This table reports calculated change in volume per atom and distance to the site's neighbours for 12 vanadium-doped crystals. The calculations used MACE-MPA-0 in MACE 0.3.16.

| crystal | crystal structure | defect | change in volume (%) | mean distance to neighbours (Å) |
|---|---|---|---|---|
| TiAu2 | I4/mmm | V-doped, cell of 27 atoms | −0.143 | 2.84 |
| W | Pm-3n | V-doped, cell of 32 atoms | −0.367 | 2.79 |
| TiAl4Cu | P4/nmm | V-doped, cell of 24 atoms | −1.030 | 2.74 |
| TiAlCu2 | Heusler | V-doped, cell of 32 atoms | −0.545 | 2.60 |
| Ta2Ni3 | P4/nmm | V-doped, cell of 40 atoms | −0.872 | 2.56 |
| TiB2 | P6/mmm | V-doped, cell of 24 atoms | −1.224 | 2.35 |
| ZrN | rock salt | V-doped, cell of 32 atoms | −1.317 | 2.25 |
| HfTeF2 | P4/mmm | V-doped, cell of 32 atoms | −0.197 | 2.11 |
| HfTiGe2O8 | Cmmm | V-doped, cell of 24 atoms | 0.796 | 1.97 |
| Si2GeN4 | I-42d | V-doped, cell of 28 atoms | 0.778 | 1.89 |
| BaWO4 | I4_1/a | V-doped, cell of 24 atoms | −2.638 | 1.76 |
| MgSeO4 | Cmcm | V-doped, cell of 36 atoms | 0.601 | 1.74 |

The table reveals no consistent connection between distance to the site's neighbours and change in volume per atom. For V-doped BaWO4 and V-doped MgSeO4, the distance to the site's neighbours is almost the same (1.76 Å versus 1.74 Å), whereas the change in volume per atom differs distinctly (−2.638 % versus 0.601 %). Among the entries, the largest change in volume per atom belongs to V-doped HfTiGe2O8, at 0.796 %, and the smallest to V-doped BaWO4, at −2.638 %.